## A table of change in volume per atom and distance to the site's neighbours for point defects in crystals that contain magnesium

The following table collects change in volume per atom and distance to the site's neighbours for 15 point defects in crystals that contain magnesium. These are calculated values, obtained with PBEsol using the unnamed code.

```
crystal      crystal structure                                                                defect  change in volume (%)  mean distance to neighbours (Å)
MgZn6CdO8                   Cm                                                              16.7% Al                −0.353                           1.8191
Mg3MnO4                   C2/m                                            Al-doped, cell of 48 atoms                −0.758                           1.9822
MgCu2O3                   Pmmn                                                               8.33% C                 1.222                           2.0271
La2MgGeO6                  R-3                                            Bi-doped, cell of 70 atoms                 3.015                           2.1515
Mg3Nb6O11                P-3m1                                            Zr-doped, cell of 40 atoms                 0.627                           2.1535
MgGeO3                     R-3                                            Na-doped, cell of 40 atoms                 1.621                           2.2342
Mg2VO3                    Immm                                             S-doped, cell of 36 atoms                 4.048                           2.3078
Mg2Zn2HgSe5              I-4m2                                             P-doped, cell of 50 atoms                −0.343                           2.4520
Mg2AlAgTe4               I-42m                                            Zn-doped, cell of 40 atoms                −0.257                           2.6246
Mg2SeS                     R3m                                            Cl-doped, cell of 32 atoms                 0.858                           2.6263
BaMgAgGe2                I-4m2                                            Si-doped, cell of 25 atoms                −0.535                           2.6375
MgZn2Te2Se                  Cm                                                              16.7% Cl                 1.872                           2.7802
MgZn3Te4                  Pmm2                                            Cd-doped, cell of 32 atoms                 1.302                           2.7837
LiMg7                    P-6m2  Cu-doped, +0.5% biaxial strain in the (0001) plane, cell of 24 atoms                −2.169                           3.0549
YMgCu                    P-62m                                                              5.56% Lu                −0.279                           3.1178
```

The change in volume per atom of S-doped Mg2VO3, 4.048 %, is the largest in the table, while that of Cu-doped LiMg7, −2.169 %, is the smallest. The distance to the site's neighbours and the change in volume per atom seem to vary independently of each other in this table.